### Computed gap between filled and empty levels and defect formation energy for calcium interstitials

Here are the calculated gap between filled and empty levels and defect formation energy of 8 calcium interstitials. Method: PBE, run in VASP 6.6.1.

```
crystal,crystal structure,defect,gap between filled and empty levels (eV),defect formation energy (eV)
CaF2,fluorite,"Ca interstitial, cell of 25 atoms",0.9,16.324
CaTe,rock salt,"Ca interstitial, cell of 33 atoms",0.0,6.472
CaAgP,P-62m,"Ca interstitial, cell of 28 atoms",0.3,4.376
CaS,R-3m,"Ca interstitial, +1.2% biaxial strain in the (111) plane, cell of 33 atoms",0.0,4.174
Ca2Mg4AsN3,Cm,"Ca interstitial, cell of 51 atoms",0.4,2.258
KCaCO3F,P-6m2,"Ca interstitial, cell of 29 atoms",1.6,1.828
CaGa2P2,P6_3/mmc,"Ca interstitial, cell of 31 atoms",0.0,0.919
CaV2O6,C2/m,"Ca interstitial, cell of 28 atoms",0.0,-3.323
```

In this set, the defect formation energy does not follow the gap between filled and empty levels in any clear way. The Ca interstitial in CaF2 has the highest defect formation energy, at 16.324 eV. The Ca interstitial in CaV2O6 has the lowest defect formation energy, at -3.323 eV. Each defect is neutral. The energies assume atoms are exchanged with the pure elements.